The following table gives formation energy, mean nearest-neighbour distance and density for 10 crystals that contain antimony, as calculated by VASP at the PBE level. Mean atomic mass is derived from the formula, not from the calculations.

| crystal | structure | formation energy (eV/atom) | mean nearest-neighbour distance (Å) | density (g/cm³) | mean atomic mass (u) |
|---|---|---|---|---|---|
| InBSbP | R3m | 0.12 | 2.208 | 5.171 | 69.6 |
| AlSb2As3 | I-4m2 | 0.08 | 2.641 | 4.667 | 82.5 |
| B6Sb | R-3m | 0.03 | 1.818 | 4.251 | 26.7 |
| Ga2B2SbN3 | Amm2 | -0.01 | 1.669 | 2.949 | 40.6 |
| Ga3In3Sb4As2 | Cm | -0.16 | 2.642 | 5.336 | 99.2 |
| AlGaSbN | Pm | -0.19 | 2.142 | 5.138 | 58.1 |
| Lu4Sb2O | I4/mmm | -1.33 | 2.678 | 9.908 | 137.1 |
| AgSbF4 | R-3m | -1.82 | 2.322 | 5.399 | 50.9 |
| NbSbO4 | Pmn2_1 | -2.06 | 1.920 | 3.972 | 46.4 |
| Ba2TaSbO6 | P4/mmm | -2.45 | 2.249 | 7.192 | 67.3 |

Mean nearest-neighbour distance: maximum 2.678 Å for Lu4Sb2O, minimum 1.669 Å for Ga2B2SbN3. Crystals with a larger mean nearest-neighbour distance tend to have a higher mean atomic mass. One exception: mean nearest-neighbour distance is 2.322 Å for AgSbF4 and 2.208 Å for InBSbP, while mean atomic mass is 50.9 u for AgSbF4 and 69.6 u for InBSbP, so the mean atomic mass of AgSbF4 is lower despite its larger mean nearest-neighbour distance.